## Mean nearest-neighbour distance, maximum atomic spin moment and density of states near the Fermi level of crystals of two elements

Calculated data: mean nearest-neighbour distance, maximum atomic spin moment and density of states near the Fermi level of 8 crystals of two elements. Method: rVV10. Program: unnamed code.

| crystal | structure | mean nearest-neighbour distance (Å) | max. spin moment of an atom (μB) | DOS within 0.2 eV of the Fermi level (states/eV per atom) |
|---|---|---|---|---|
| CrTe2 | P-3m1 | 2.7232 | 2.67 | 0.5 |
| Mn3Sn | P6_3/mmc | 2.5416 | 1.70 | 0.9 |
| CrSe2 | P-3m1 | 2.5138 | 2.42 | 0.6 |
| TiCu | NiAs type | 2.4944 | 0.43 | 1.6 |
| CrS2 | CdI2 type | 2.3701 | 2.20 | 0.7 |
| CrS2 | P-3m1 | 2.3701 | 2.20 | 0.7 |
| MnS2 | R-3m | 2.3535 | 2.83 | 0.3 |
| NiCl2 | P4/mmm | 2.2436 | 0.92 | 1.0 |

Down one group: CrS2 (P-3m1) 2.20 μB, CrSe2 2.42 μB, CrTe2 2.67 μB. The maximum atomic spin moment rises at each step.